Values of maximum zone-centre phonon frequency without LO shift and minimum optical phonon frequency for 9 crystals of space group Pmmm are given below. They were calculated with VASP 6.6.1 at the PBE level.

| crystal | max. phonon at Γ, no LO shift (cm⁻¹) | min. optical phonon at Γ (cm⁻¹) |
|---|---|---|
| CsSnI2Cl | 111 | −79.3 |
| Fe2CoNi | 295 | 129.3 |
| Zn2NiPd | 222 | 125.5 |
| Ta2ZnPb | 177 | −55.2 |
| ScVH2 | 1437 | 165.2 |
| Y2ScInN4 | 573 | 50.6 |
| TaCoRhRu | 222 | 127.5 |
| VAlB4 | 950 | 225.2 |
| CoNi3Si8 | 411 | 115.8 |

Crystals with a higher maximum zone-centre phonon frequency without LO shift mostly have a higher minimum optical phonon frequency as well. The tendency does not hold for Y2ScInN4 and TaCoRhRu. Here Y2ScInN4 has the higher maximum zone-centre phonon frequency without LO shift, 573 cm⁻¹ against 222 cm⁻¹, but a lower minimum optical phonon frequency, 50.6 cm⁻¹ against 127.5 cm⁻¹. In the table below, a phonon frequency with a minus sign is imaginary. The structure is then not stable in the form given.